We begin with a table of 11 crystals of three elements and their shear moduli. The values come from calculations with PET-OMat-S, carried out in UPET. The mean atomic mass in the table is not a result of the calculations. It follows directly from the formula.

| crystal | structure | mean atomic mass (u) | shear modulus (GPa) |
|---|---|---|---|
| Hf2VC3 | C2/m | 74.0 | 169.4 |
| Nb6C5N | C2/m | 52.6 | 157.0 |
| CoNi2B3 | Cmcm | 34.8 | 115.3 |
| Mn3FePt12 | P4/mmm | 160.1 | 75.9 |
| TiAlW | Fmm2 | 86.2 | 71.6 |
| Mn2ZnNi | P4/mmm | 58.5 | 45.9 |
| FeMoSn | P6_3/mmc | 90.2 | 38.0 |
| Cu3SbP | Pmm2 | 68.7 | 28.0 |
| In5As3P2 | Cm | 86.1 | 27.8 |
| Zn2CdS3 | P6_3mc | 56.6 | 26.1 |
| Na4Ag5P3 | P-1 | 60.4 | 8.1 |

The shear modulus of Hf2VC3, 169.4 GPa, is the highest in the table, while that of Na4Ag5P3, 8.1 GPa, is the lowest. The shear modulus and the mean atomic mass seem to vary independently of each other in this table. On average, the shear modulus is 21.3 GPa for the 3 crystals that contain phosphorus and 87.4 GPa for the rest.